We calculate maximum shift of a host atom, outward shift of the neighbours and defect formation energy for 13 point defects in crystals that contain germanium with PBEsol, running GPAW, and list the results below.

| crystal | crystal structure | defect | max. shift of a host atom (Å) | mean outward shift of neighbours (Å) | defect formation energy (eV) |
|---|---|---|---|---|---|
| GeSb2Te3Se | – | Te-on-Se antisite, sheet, cell of 28 atoms | 0.165 | 0.09 | 0.23 |
| Mg2Ge | antifluorite | Mg-on-Ge antisite, cell of 24 atoms | 0.066 | 0.07 | 3.00 |
| HfGeO4 | Cmmm | Hf vacancy, −0.8% biaxial strain in the (010) plane, cell of 23 atoms | 0.218 | 0.06 | 15.38 |
| Si2Ge3Sn | I-4m2 | Ge-on-Si antisite, cell of 30 atoms | 0.047 | 0.04 | -0.08 |
| W3Si5Ge | Fmm2 | Si vacancy (next to 1 Ge, 4 Si and 5 W), cell of 26 atoms | 0.143 | -0.01 | 2.69 |
| SiGeO4 | P2_1/c | O vacancy (next to 2 Ge and 1 Si), cell of 35 atoms | 0.359 | -0.02 | 4.98 |
| W2MoSi3Ge3 | Cm | Si vacancy (next to 3 Ge, 2 Mo, 2 Si and 3 W), cell of 26 atoms | 0.159 | -0.03 | 2.51 |
| SiGe | Cm | Si-on-Ge antisite (site 1 of 6), cell of 36 atoms | 0.057 | -0.04 | 0.23 |
| GeSb2Te4 | – | Ge vacancy, sheet, cell of 27 atoms | 0.302 | -0.29 | 1.49 |
| Si4GeC | P3m1 | Si vacancy (site 4 of 4), cell of 23 atoms | 0.384 | -0.36 | 0.99 |
| Si7Ge5 | R3 | Si vacancy (next to 1 Ge and 3 Si), cell of 23 atoms | 0.395 | -0.36 | 3.19 |
| Ge5Sn3 | P-43m | Sn vacancy, cell of 31 atoms | 0.582 | -0.56 | 2.40 |
| GeSn | P3m1 | Sn vacancy (next to 4 Ge), cell of 31 atoms | 2.242 | -0.72 | 1.63 |

The table shows the maximum shift of a host atom mostly running against the outward shift of the neighbours: larger outward shift of the neighbours, smaller maximum shift of a host atom. Not every pair follows the pattern. For the Hf vacancy in HfGeO4 and the Si-on-Ge antisite in SiGe, the outward shifts of the neighbours are 0.06 Å and -0.04 Å, so the Hf vacancy in HfGeO4 has the larger outward shift of the neighbours, yet the maximum shifts of a host atom are 0.218 Å and 0.057 Å, and the maximum shift of a host atom of the Hf vacancy in HfGeO4 is the larger one. The 3 crystals that contain tin have a mean maximum shift of a host atom of 0.957 Å. The others average 0.225 Å. The maximum shift of a host atom is largest for the Sn vacancy in GeSn (2.242 Å) and smallest for the Ge-on-Si antisite in Si2Ge3Sn (0.047 Å). Defect energies refer to neutral defects, with atoms exchanged with the pure elements.